This data set lists the work function and mean nearest-neighbour distance of 10 sheets that contain tellurium, all calculated with rVV10 in the unnamed plane-wave code.

```
crystal	form	work function (eV)	mean nearest-neighbour distance (Å)
Si2Te	3 layers	4.111	2.447
Ti2Te2C	2 layers	4.669	2.401
Ge2Te3	single layer	5.216	2.677
MnFeP2Te6	single layer	4.670	2.542
Hf2Te3S	single layer	4.878	2.730
VNi3Te8	single layer	4.774	2.620
SiSnTe	single layer	5.119	2.956
MnGeTe3	single layer	4.651	2.661
Zr3TiTe8	single layer	5.025	2.877
Hf3TiTe8	3 layers	4.979	2.870
```

Of all entries, Ge2Te3 has the largest work function, at 5.216 eV, while Si2Te has the smallest work function, at 4.111 eV. Across the table, crystals with a larger work function tend to have a larger mean nearest-neighbour distance as well, although the trend is not strict. One departure from this trend is Ge2Te3: its work function of 5.216 eV is larger than that of Zr3TiTe8 (5.025 eV), yet its mean nearest-neighbour distance, 2.677 Å, is smaller than the 2.877 Å of Zr3TiTe8.